**The mean nearest-neighbour distance, shear modulus and formation energy of crystals that contain silicon**

I ran PET-MAD-S 1.6 calculations in UPET 0.3.1 for 9 crystals that contain silicon, and the table gives the mean nearest-neighbour distance, shear modulus and formation energy that came out of them.

| crystal | structure | mean nearest-neighbour distance (Å) | shear modulus (GPa) | formation energy (eV/atom) |
|---|---|---|---|---|
| HfTiTaVSi8 | Cm | 2.479 | 92.8 | -0.42 |
| ZrTaSi2Ge2 | P2 | 2.633 | 95.8 | -0.41 |
| Si3Ge2SnC2 | Cm | 2.094 | 65.4 | 0.44 |
| W5Si9Ge | Fmm2 | 2.596 | 172.3 | -0.26 |
| SiGe9 | R3m | 2.441 | 37.7 | 0.00 |
| NbV8MoSi6 | I-42m | 2.452 | 112.6 | -0.56 |
| TiNbSi4 | Pmma | 2.496 | 94.2 | -0.51 |
| SiSn | zinc blende | 2.611 | 27.4 | 0.16 |
| HfTiWMoSi4 | Pmm2 | 2.606 | 67.0 | -0.25 |

Of all the crystals here, W5Si9Ge has the highest shear modulus (172.3 GPa), while SiSn has the lowest (27.4 GPa). A higher formation energy usually goes with a lower shear modulus here. The tendency does not hold for W5Si9Ge and TiNbSi4. The formation energy of W5Si9Ge is -0.26 eV/atom and that of TiNbSi4 is -0.51 eV/atom, but the shear modulus of W5Si9Ge, 172.3 GPa, is higher than the 94.2 GPa of TiNbSi4.